I have now computed minimum direct gap, density and lattice parameter a for 10 crystals of space group P3_121 with r2SCAN, running VASP 6.6.1, and the results are collected in the following table.

| crystal | minimum direct gap (eV) | density (g/cm³) | a (Å) |
|---|---|---|---|
| SiSe2 | 2.182 | 4.0 | 6.07 |
| TiO2 | 3.986 | 2.2 | 5.72 |
| CdF2 | 2.828 | 6.4 | 5.30 |
| InSbO4 | 2.361 | 5.0 | 5.24 |
| AlSbO4 | 3.461 | 3.9 | 5.19 |
| AlAsO4 | 4.975 | 3.3 | 5.04 |
| AlPO4 | 6.631 | 2.6 | 4.95 |
| InPO4 | 3.894 | 4.2 | 4.94 |
| AlNO4 | 6.486 | 3.0 | 4.42 |
| BNO4 | 6.026 | 3.3 | 4.09 |

I see a general tendency for a larger lattice parameter a to go with a smaller minimum direct gap. The trend fails for TiO2 and InSbO4. TiO2 leads in lattice parameter a, 5.72 Å to 5.24 Å, and yet its minimum direct gap of 3.986 eV is larger than the 2.361 eV of InSbO4. Although AlPO4 (4.95 Å) and InPO4 (4.94 Å) are nearly equal in lattice parameter a, they differ clearly in minimum direct gap, with 6.631 eV and 3.894 eV respectively. For the series AlNO4 4.42 Å, AlPO4 4.95 Å, AlAsO4 5.04 Å, AlSbO4 5.19 Å, in which a single element moves down its group, each step gives a larger value of lattice parameter a.